A survey of mean nearest-neighbour distance, transverse speed of sound, longitudinal speed of sound and bulk modulus in crystals that contain yttrium

Using the unnamed code with HSE06, the mean nearest-neighbour distance, transverse speed of sound, longitudinal speed of sound and bulk modulus were calculated for 9 crystals that contain yttrium, and the results are gathered in the table.

```
crystal  structure  mean nearest-neighbour distance (Å)  transverse speed of sound (km/s)  longitudinal speed of sound (km/s)  bulk modulus (GPa)
Y2Se3        P-3m1                               2.8341                               1.6                               3.857                59.4
Y3Zn2Pd     P4/mmm                               3.0599                               2.4                               4.332                68.7
Y3InO        Pm-3m                               2.5804                               2.8                               4.976                85.6
Y2C           R-3m                               2.4861                               2.8                               5.092                69.1
Y3GaO        Pm-3m                               2.5364                               3.0                               5.263                89.4
Y2TaP3O       Immm                               2.3988                               3.2                               5.921               120.5
YInCO       P6_3mc                               2.2175                               3.5                               6.249               138.4
Y2O3          Pnma                               2.2575                               3.5                               6.505               151.3
YTaN2     P6_3/mmc                               2.2611                               4.2                               7.043               268.1
```

Of all entries, Y3Zn2Pd shows the largest mean nearest-neighbour distance, 3.0599 Å, and YInCO the smallest, 2.2175 Å. Broadly, crystals with a larger mean nearest-neighbour distance tend to have a lower longitudinal speed of sound. Still, there are departures from the trend, such as YTaN2 and YInCO. Here YTaN2 has the larger mean nearest-neighbour distance, at 2.2611 Å against 2.2175 Å, while its longitudinal speed of sound is higher, at 7.043 km/s against 6.249 km/s.